# Calculated bulk modulus, maximum zone-centre phonon frequency without LO shift, shear modulus and mean nearest-neighbour distance for crystals of space group C2/m

What follows is a table of bulk modulus, maximum zone-centre phonon frequency without LO shift, shear modulus and mean nearest-neighbour distance for 10 crystals of space group C2/m, computed with PET-OMat-S in UPET 0.3.1.

```
crystal      bulk modulus (GPa)  max. phonon at Γ, no LO shift (cm⁻¹)  shear modulus (GPa)  mean nearest-neighbour distance (Å)
Cu3Au4PdSn4                91.6                                183.21                 23.8                               2.7188
YGaInAs3                   59.6                                198.88                 21.0                               2.7809
Cu5AuSn6                   67.0                                205.36                 27.6                               2.6416
CoCuAu2                   138.2                                217.18                 32.7                               2.6935
NaLiGa8                    39.3                                237.00                 13.7                               2.6887
Ti2SiTe6                   19.3                                270.47                 11.4                               2.7538
W3Mo5N8                   349.6                                579.80                219.8                               2.1708
NbV2RuO8                  188.9                                687.83                 95.6                               1.9659
CrCo2CuO4                 156.3                                691.56                 47.0                               1.9099
CrWB8                     263.4                                855.89                219.0                               1.8397
```

CrWB8 has the highest maximum zone-centre phonon frequency without LO shift in the table, at 855.89 cm⁻¹. The lowest maximum zone-centre phonon frequency without LO shift belongs to Cu3Au4PdSn4, at 183.21 cm⁻¹. On the whole, the maximum zone-centre phonon frequency without LO shift goes down as the mean nearest-neighbour distance goes up: where the mean nearest-neighbour distance is larger, the maximum zone-centre phonon frequency without LO shift is mostly lower.

Compare Ti2SiTe6 with Cu5AuSn6: the mean nearest-neighbour distance is 2.7538 Å for Ti2SiTe6 and 2.6416 Å for Cu5AuSn6, so Ti2SiTe6 has the larger mean nearest-neighbour distance. Even so, its maximum zone-centre phonon frequency without LO shift of 270.47 cm⁻¹ is higher than the 205.36 cm⁻¹ of Cu5AuSn6. Among the 3 crystals that contain gold, the maximum zone-centre phonon frequency without LO shift averages 201.92 cm⁻¹, while the other crystals average 503.06 cm⁻¹.